Calculated with PBEsol in VASP, the transverse speed of sound and density of states near the Fermi level of 11 crystals of space group R3m that contain arsenic are collected in the table below.

```
crystal     transverse speed of sound (km/s)  DOS within 0.2 eV of the Fermi level (states/eV per atom)
In2SbAs                                1.993                                                      0.035
InBAsN                                 3.312                                                      0.039
In5Sb3As2                              1.939                                                      0.047
GaBAsP                                 4.012                                                      0.071
AlB4As2P3                              4.921                                                      0.072
ZnSnAs2                                2.248                                                      0.073
InBAs2                                 2.439                                                      0.129
AlBAsN                                 4.929                                                      0.148
AlBSbAs                                3.362                                                      0.269
InBAsP                                 3.008                                                      0.297
AlIn3Sb3As                             2.039                                                      0.489
```

At 4.929 km/s, the transverse speed of sound of AlBAsN is the highest in the set, and at 1.939 km/s, that of In5Sb3As2 is the lowest. No clear link between the density of states near the Fermi level and the transverse speed of sound appears in these data. For the rest of the table the mean transverse speed of sound is 2.055 km/s, compared with 3.712 km/s for the 7 crystals that contain boron.